### Crystals of space group P2/m that contain germanium: band gaps

The table lists the band gaps of 8 crystals of space group P2/m that contain germanium, calculated with r2SCAN in VASP. Structures come from an earlier relaxation with PBEsol. Mean atomic masses are taken from the formulae, not from the calculations.

| crystal | mean atomic mass (u) | band gap (eV) |
|---|---|---|
| Ge5Sn | 80.31 | 0.000 |
| Cd3Ni4Ge3 | 78.99 | 0.000 |
| Ge3SeS2 | 60.16 | 0.000 |
| Ti2SiGe | 49.11 | 0.000 |
| Si3Ge | 39.22 | 0.414 |
| SiGe2SnO8 | 35.00 | 2.472 |
| ZrTiGe2O8 | 34.36 | 1.801 |
| Ti3GeO8 | 28.69 | 2.023 |

Of the entries, 3 contain oxygen. Their mean band gap is 2.099 eV, compared with 0.083 eV for the others. The band gap and the mean atomic mass broadly run in opposite directions: crystals with a larger band gap generally have a lower mean atomic mass. SiGe2SnO8 and ZrTiGe2O8 run against this: SiGe2SnO8 has the larger band gap (2.472 eV against 1.801 eV), yet its mean atomic mass is higher, 35.00 u against 34.36 u.